# Values of density of states near the Fermi level, surface energy and work function in films with (001) faces

Below you will find 9 films with (001) faces, each with its density of states near the Fermi level, surface energy and work function as calculated in SIESTA with LDA.

```
crystal       crystal structure    film  DOS within 0.2 eV of the Fermi level (states/eV per atom)  surface energy (J/m²)  work function (eV)
Ba2IrO4(001)             I4/mmm  13.1 Å                                                        0.5                   0.67                 1.9
Sr2CrO4(001)             I4/mmm  12.6 Å                                                        0.4                   0.86                 2.2
Li4RhH4(001)               I4/m   6.1 Å                                                        0.2                   0.92                 3.0
Fe4Co(001)               I4/mmm  14.1 Å                                                        1.1                   3.65                 3.9
Al5Co2(001)                C2/m  17.8 Å                                                        0.5                   1.78                 4.0
Ni3Sn4(001)                C2/m  14.9 Å                                                        0.5                   1.32                 4.4
VNi2(001)                  Immm  15.0 Å                                                        1.0                   3.57                 4.9
Ru(001)                     fcc   5.6 Å                                                        1.7                   3.84                 5.0
PtMo(001)                  Pmma   9.8 Å                                                        0.9                   2.86                 5.2
```

As a rough guide, the crystals whose surface energy is higher are mostly also the ones whose work function is larger. An example that does not fit is Fe4Co(001), whose surface energy of 3.65 J/m² is higher than the 1.32 J/m² of Ni3Sn4(001), while its work function, at 3.9 eV, is smaller than the 4.4 eV of Ni3Sn4(001). PtMo(001) has the largest work function in the table, at 5.2 eV. The smallest work function belongs to Ba2IrO4(001), at 1.9 eV.